### A table of density of states near the Fermi level and mean nearest-neighbour distance for films with (001) faces

In this example we computed the density of states near the Fermi level and mean nearest-neighbour distance of 9 films with (001) faces. Every calculation used PBEsol and was run in VASP.

```
crystal,crystal structure,film,DOS within 0.2 eV of the Fermi level (states/eV per atom),mean nearest-neighbour distance (Å)
Al2CuPt(001),P2_1,4.8 Å,0.36,2.4597
AuSb2O6(001),–,"7 Å, Sb at the surface",0.27,2.0398
OsO2(001),rutile,9.6 Å,0.39,1.9098
W2Ge3O10(001),–,"7 Å, W at the surface",0.28,1.8876
Cd2Au3(001),–,"7 Å, Cd at the surface",0.43,2.8542
Ti2N(001),I4_1/amd,13.2 Å,0.58,2.0368
PtPb4(001),Ccce,10.0 Å,0.60,2.7700
GaAu(001),Pnma,6.3 Å,0.34,2.5723
YSb(001),rock salt,12.2 Å,0.13,3.0210
```

- Of all the crystals, YSb(001) had the largest mean nearest-neighbour distance (3.0210 Å), while W2Ge3O10(001) had the smallest (1.8876 Å).
- In this set of crystals, the mean nearest-neighbour distance told us little about the density of states near the Fermi level. We saw no clear pattern between them.
- The mean nearest-neighbour distance alone did not fix the density of states near the Fermi level. For example, AuSb2O6(001) (2.0398 Å) and Ti2N(001) (2.0368 Å) were very close in mean nearest-neighbour distance, but their density of states near the Fermi level values, 0.27 states/eV per atom and 0.58 states/eV per atom, were clearly apart.